The table below gathers 13 films that contain selenium and gives their mean nearest-neighbour distance and band gap, all calculated with PBEsol in Quantum ESPRESSO.

```json
[
  {"crystal": "CaSe(110)", "crystal structure": "rock salt", "film": "4.2 Å", "mean nearest-neighbour distance (Å)": 2.761, "band gap (eV)": 2.57},
  {"crystal": "Zn2TeSe(11-20)", "crystal structure": "R3m", "film": "4.1 Å", "mean nearest-neighbour distance (Å)": 2.423, "band gap (eV)": 2.40},
  {"crystal": "Zn3Cd2SeS4(11-20)", "crystal structure": "R3m", "film": "7.9 Å", "mean nearest-neighbour distance (Å)": 2.347, "band gap (eV)": 1.88},
  {"crystal": "Zn6Te5Se(100)", "crystal structure": "C2", "film": "12.7 Å", "mean nearest-neighbour distance (Å)": 2.534, "band gap (eV)": 1.58},
  {"crystal": "Cd3SeS2(010)", "crystal structure": "Imm2", "film": "6.3 Å", "mean nearest-neighbour distance (Å)": 2.492, "band gap (eV)": 1.49},
  {"crystal": "LaCuSeO(100)", "crystal structure": "P4/nmm", "film": "8.0 Å", "mean nearest-neighbour distance (Å)": 2.322, "band gap (eV)": 1.40},
  {"crystal": "In2CdSe4(101)", "crystal structure": "I-42m", "film": "15.5 Å", "mean nearest-neighbour distance (Å)": 2.565, "band gap (eV)": 0.83},
  {"crystal": "SnSe(110)", "crystal structure": "rock salt", "film": "6.3 Å", "mean nearest-neighbour distance (Å)": 2.891, "band gap (eV)": 0.00},
  {"crystal": "Ir2Se3(010)", "crystal structure": "Pbcn", "film": "6.3 Å", "mean nearest-neighbour distance (Å)": 2.408, "band gap (eV)": 0.00},
  {"crystal": "Pb3SeS2(001)", "crystal structure": "Immm", "film": "6.3 Å", "mean nearest-neighbour distance (Å)": 2.918, "band gap (eV)": 0.00},
  {"crystal": "ScSe(001)", "crystal structure": "rock salt", "film": "16.2 Å", "mean nearest-neighbour distance (Å)": 2.676, "band gap (eV)": 0.00},
  {"crystal": "Sc2SnSe2O3(001)", "crystal structure": "–", "film": "10 Å, Se at the surface", "mean nearest-neighbour distance (Å)": 2.110, "band gap (eV)": 0.00},
  {"crystal": "Cd2TeSe(100)", "crystal structure": "P4/nmm", "film": "6.3 Å", "mean nearest-neighbour distance (Å)": 2.723, "band gap (eV)": 0.00}
]
```

The mean nearest-neighbour distance and the band gap show no clear connection in this table.